Calculated outward shift of the neighbours, density of states near the Fermi level and maximum shift of a host atom of point defects in crystals that contain ruthenium

We calculated the outward shift of the neighbours, density of states near the Fermi level and maximum shift of a host atom for 8 point defects in crystals that contain ruthenium and collected the results in the table below. The method was PBE, and the program was VASP.

| crystal | crystal structure | defect | mean outward shift of neighbours (Å) | DOS within 0.4 eV of the Fermi level (states/eV per atom) | max. shift of a host atom (Å) |
|---|---|---|---|---|---|
| Pt2Ru | Immm | Pt-on-Ru antisite, cell of 27 atoms | 0.030 | 1.442 | 0.07 |
| TaRu3 | Cu3Au type | Ta-on-Ru antisite, cell of 32 atoms | 0.048 | 1.079 | 0.15 |
| Ti2TaNbRu4 | P4/mmm | Nb vacancy, cell of 31 atoms | -0.007 | 0.515 | 0.10 |
| LaRu3C2 | P6/mmm | Ru-on-La antisite, cell of 36 atoms | -0.053 | 0.475 | 0.22 |
| Ir2RuWO8 | Cmmm | O vacancy (next to 2 Ir and 1 Ru), cell of 23 atoms | -0.070 | 0.447 | 0.11 |
| Al2NiAgRu | I4mm | Ni-on-Ru antisite, cell of 25 atoms | -0.017 | 0.441 | 0.09 |
| TiRu | CsCl type | Ti vacancy, cell of 31 atoms | 0.024 | 0.381 | 0.08 |
| Al12CoRu | Amm2 | Al vacancy (next to 10 Al and 1 Ru), cell of 27 atoms | -0.104 | 0.308 | 0.26 |

Of all the crystals, the Pt-on-Ru antisite in Pt2Ru had the highest density of states near the Fermi level (1.442 states/eV per atom), while the Al vacancy in Al12CoRu had the lowest (0.308 states/eV per atom). Next we compared the density of states near the Fermi level with the outward shift of the neighbours. Crystals with a higher density of states near the Fermi level mostly had a larger outward shift of the neighbours as well, though not in every case. The trend breaks for the Ru-on-La antisite in LaRu3C2 and the Ti vacancy in TiRu. Although the density of states near the Fermi level of the Ru-on-La antisite in LaRu3C2 is higher (0.475 states/eV per atom, compared with 0.381 states/eV per atom for the Ti vacancy in TiRu), the outward shift of the neighbours of the Ru-on-La antisite in LaRu3C2 is smaller (-0.053 Å, compared with 0.024 Å).